**Table of density, lattice parameter a, formation energy and effective electron mass: crystals of space group Imm2 that contain phosphorus**

For 6 crystals of space group Imm2 that contain phosphorus, GPAW calculations at the r2SCAN level give the density, lattice parameter a, formation energy and effective electron mass shown below.

```
crystal    density (g/cm³)   a (Å)  formation energy (eV/atom)  electron mass (mₑ)
In3SbP2               5.14  4.3147                      -0.312                0.04
In3AsP2               5.02  4.2175                      -0.388                0.05
In3As2P               5.30  4.2665                      -0.392                0.03
AlIn2As2P             4.76  4.1490                      -0.477                0.08
B3PN2                 3.28  2.7869                      -0.557                0.33
Al2InAsP2             3.70  4.0052                      -0.598                0.34
```

- The highest density belongs to In3As2P (5.30 g/cm³), the lowest to B3PN2 (3.28 g/cm³).
- A higher density tends to go with a smaller effective electron mass.
- Al2InAsP2 and B3PN2 break the pattern. The density of Al2InAsP2 is higher (3.70 g/cm³ against 3.28 g/cm³), but its effective electron mass is larger (0.34 mₑ against 0.33 mₑ).